The table lists the maximum gap near the Fermi level and maximum atomic spin moment of 16 point defects in crystals that contain selenium, calculated with HSE06 in VASP. Structural relaxation preceded the calculations and was carried out with PBEsol.

```
crystal   crystal structure                                                    defect  max. gap near the Fermi level (eV)  max. spin moment of an atom (μB)
Cd2SeS                 P3m1                                Bi-doped, cell of 36 atoms                                0.38                               0.4
Bi2Se3                    –                                           8.33% Sb, sheet                                0.95                               0.2
MoSeS                     –                          P-doped, sheet, cell of 36 atoms                                1.17                               0.2
ZnSe2                  Pa-3                                Cl-doped, cell of 24 atoms                                1.20                               0.5
CdSe               wurtzite                                 P-doped, cell of 36 atoms                                1.22                               0.2
GaInSe2                   –                                             25% Cd, sheet                                1.37                               0.1
Zr3Se2S4                  –                       Se vacancy, sheet, cell of 26 atoms                                1.37                               0.2
In2SeS                    –                         Sb-doped, sheet, cell of 32 atoms                                1.47                               0.3
HfSeS                     –                       Se vacancy, sheet, cell of 35 atoms                                1.50                               0.0
GeAsSe                    –  As-on-Ge antisite (site 1 of 2), sheet, cell of 24 atoms                                1.51                               0.1
ZnCdSeS                P3m1                                 P-doped, cell of 36 atoms                                1.63                               0.2
Th2SeN2              I4/mmm                                 P-doped, cell of 25 atoms                                1.68                               0.3
ZnSe               wurtzite                                                  5.56% As                                1.97                               0.2
RbLiSe               P4/nmm                          H interstitial, cell of 25 atoms                                2.14                               0.3
Zn2SeS                P-4m2                                                    25% Mn                                2.48                               4.4
Rb4TiSe4              P-43m                              Rb vacancy, cell of 35 atoms                                2.69                               0.3
```

Sorting the crystals by maximum gap near the Fermi level does not produce any clear ordering in maximum atomic spin moment. The maximum gap near the Fermi level of the Rb vacancy in Rb4TiSe4, 2.69 eV, is the largest maximum gap near the Fermi level in the set. At the other end lies Bi-doped Cd2SeS, with 0.38 eV.